## Crystals that contain ruthenium, calculated Debye temperature, density and longitudinal speed of sound

Below are Debye temperature, density and longitudinal speed of sound of 18 crystals that contain ruthenium, all computed with HSE06 in the unnamed plane-wave code.

```
crystal	structure	elastic Debye temperature (K)	density (g/cm³)	longitudinal speed of sound (km/s)
Ga2Ru	P4/mmm	400.59	8.0	5.59
Al3Ni2Ru	P4/mmm	579.05	6.7	7.02
TaRuGe	P-6m2	375.68	13.0	5.42
IrRuO4	I4_1md	539.32	9.6	6.99
NbRuMo2	P4/mmm	415.34	10.4	6.23
Al2Ru	Cmcm	550.29	6.3	7.08
Al2Ru3Mo3	R32	450.49	9.4	6.42
Al2Ru	Pnma	534.55	6.2	6.98
Ba2AlRuO6	Fm-3m	557.67	6.8	6.78
In2Ru	P4/mmm	323.53	8.8	4.82
Al4Co2RhRu	I4/mmm	630.98	7.3	7.39
Nb2Ru	I4/mmm	358.44	9.7	5.87
FeCoRuGe	F-43m	433.30	9.5	5.87
RuGe2	I4/mcm	416.05	8.9	5.74
RuSn2	I4/mcm	342.90	9.7	4.98
Al4Co2AgRu	I4/mmm	554.33	7.1	6.79
Al2Ru	Fddd	605.96	6.3	7.45
Ca2AlRuO6	Fm-3m	731.25	4.7	8.57
```

- Of all entries, TaRuGe has the highest density (13.0 g/cm³) and Ca2AlRuO6 the lowest (4.7 g/cm³).
- A higher Debye temperature tends to go with a lower density.
- Against this tendency, the Debye temperature of Al4Co2RhRu exceeds that of Al2Ru (Pnma) (630.98 K against 534.55 K), while its density is higher: 7.3 g/cm³ against 6.2 g/cm³.
- Another exception: IrRuO4 has a higher Debye temperature than Ga2Ru (539.32 K against 400.59 K) and still a higher density (9.6 g/cm³ against 8.0 g/cm³).
- The 9 entries that contain aluminium average 6.8 g/cm³ in density, against 9.7 g/cm³ for all other entries.
- The Debye temperature of IrRuO4 (539.32 K) is close to that of Al2Ru (Pnma) (534.55 K). Their densities, 9.6 g/cm³ and 6.2 g/cm³, are not.